### The substitution energy and density of states near the Fermi level of aluminium-doped crystals that contain indium

For 8 aluminium-doped crystals that contain indium, we calculated the substitution energy and density of states near the Fermi level with r2SCAN, using the unnamed plane-wave code, and gathered the results in the table.

```json
[
  {"crystal": "Nb3In", "crystal structure": "Pm-3n", "defect": "Al-doped, cell of 32 atoms", "substitution energy (eV)": -0.7, "DOS within 0.4 eV of the Fermi level (states/eV per atom)": 1.23},
  {"crystal": "InTe", "crystal structure": "rock salt", "defect": "Al-doped, cell of 32 atoms", "substitution energy (eV)": 0.4, "DOS within 0.4 eV of the Fermi level (states/eV per atom)": 0.43},
  {"crystal": "In4Co7Au", "crystal structure": "P2/m", "defect": "Al-doped, cell of 24 atoms", "substitution energy (eV)": -1.4, "DOS within 0.4 eV of the Fermi level (states/eV per atom)": 0.68},
  {"crystal": "ThInNi", "crystal structure": "P-62m", "defect": "Al-doped, cell of 27 atoms", "substitution energy (eV)": -0.2, "DOS within 0.4 eV of the Fermi level (states/eV per atom)": 0.56},
  {"crystal": "InNi", "crystal structure": "CsCl type", "defect": "Al-doped, cell of 32 atoms", "substitution energy (eV)": -0.8, "DOS within 0.4 eV of the Fermi level (states/eV per atom)": 0.46},
  {"crystal": "In2Ni3Se2", "crystal structure": "R-3m", "defect": "Al-doped, cell of 28 atoms", "substitution energy (eV)": 0.1, "DOS within 0.4 eV of the Fermi level (states/eV per atom)": 0.43},
  {"crystal": "InP", "crystal structure": "rock salt", "defect": "Al-doped, cell of 32 atoms", "substitution energy (eV)": -0.3, "DOS within 0.4 eV of the Fermi level (states/eV per atom)": 0.46},
  {"crystal": "GaInSb2", "crystal structure": "Cm", "defect": "Al-doped, cell of 32 atoms", "substitution energy (eV)": 0.1, "DOS within 0.4 eV of the Fermi level (states/eV per atom)": 0.36}
]
```

Look down the table and a trend appears: crystals whose substitution energy is higher usually have a density of states near the Fermi level that is lower. Not every crystal fits. Al-doped InTe has a substitution energy of 0.4 eV and Al-doped GaInSb2 one of 0.1 eV, so the substitution energy of Al-doped InTe is higher. Yet the density of states near the Fermi level of Al-doped InTe is higher: 0.43 states/eV per atom against 0.36 states/eV per atom.

These are neutral defects, and any atom added or removed is exchanged with its pure element.